Density, electronic permittivity and volume per atom computed for a set of crystals of four elements

The table lists 7 crystals of four elements with their density, electronic permittivity and volume per atom. We calculated these values with PBE, using VASP. The calculations do not produce the mean atomic mass. We obtain it from the formula of each crystal.

```
crystal,density (g/cm³),mean atomic mass (u),electronic relative permittivity,volume per atom (Å³)
MgAl2SiO6 (P-6m2),3.4,20.23,3.63,9.8
Mg2ZrGeO6 (R3),4.7,30.85,4.05,10.9
Ba2SrTi3O9 (P3m1),5.5,43.32,5.65,13.1
NaLiCl2O8 (Amm2),2.3,19.07,2.22,13.7
SrHfMoO6 (F-43m),6.0,50.89,6.06,14.2
Sr2ZrPbO6 (P4/mmm),6.3,56.97,4.98,15.1
NaAgBrCl (R3m),4.2,61.55,3.64,24.4
```

Crystals with a larger volume per atom tend to have a higher mean atomic mass. The trend is not strict. NaLiCl2O8 and Mg2ZrGeO6 form an exception. NaLiCl2O8 leads in volume per atom, with 13.7 Å³ against 10.9 Å³. Its mean atomic mass is lower nonetheless, with 19.07 u against 30.85 u. Among these crystals, the volume per atom is largest for NaAgBrCl (24.4 Å³). It is smallest for MgAl2SiO6 (9.8 Å³).